Table of distance to the site's neighbours and maximum atomic spin moment for point defects in crystals that contain platinum

This entry collects distance to the site's neighbours and maximum atomic spin moment for 11 point defects in crystals that contain platinum. None of the values is measured: I calculated all of them in VASP 6.6.1 with PBEsol.

| crystal | crystal structure | defect | mean distance to neighbours (Å) | max. spin moment of an atom (μB) |
|---|---|---|---|---|
| PtTe | NiAs type | Mn-doped, cell of 32 atoms | 2.7860 | 3.575 |
| Fe2Ni9Pt | P4/mmm | 11.1% Cu | 2.4971 | 2.803 |
| MnFeNi5Pt | P4/mmm | 10% Li | 2.5252 | 3.321 |
| LiPt2S3 | R-3m | 25% Co | 2.1953 | 0.945 |
| MnPtSb | P4_2/mmc | 25% Cu | 2.9299 | 3.979 |
| FeCoNiPt | Pmmm | 12.5% Zn | 2.6052 | 2.857 |
| Rb2PtCl4 | P4/mmm | Au-doped, cell of 28 atoms | 2.4187 | 0.401 |
| Cs2PtBr6 | Fm-3m | V-doped, cell of 36 atoms | 2.4725 | 1.069 |
| Cs2PtF6 | Fm-3m | 4.17% O | 1.8576 | 0.494 |
| Co5PdPt4 | P4/mmm | 12.5% Au | 2.6589 | 1.852 |
| PtRh | R-3m | 25% Ni | 2.6902 | 0.895 |

I find the largest distance to the site's neighbours for MnPtSb with 25% Cu and the smallest for Cs2PtF6 with 4.17% O, at 2.9299 Å and 1.8576 Å respectively. Where one crystal has a larger distance to the site's neighbours than another, its maximum atomic spin moment is usually larger too. The tendency does not hold for PtRh with 25% Ni and Fe2Ni9Pt with 11.1% Cu: with 2.6902 Å the distance to the site's neighbours of PtRh with 25% Ni is larger than the 2.4971 Å of Fe2Ni9Pt with 11.1% Cu, while the maximum atomic spin moment of PtRh with 25% Ni, 0.895 μB, is smaller than that of Fe2Ni9Pt with 11.1% Cu, 2.803 μB.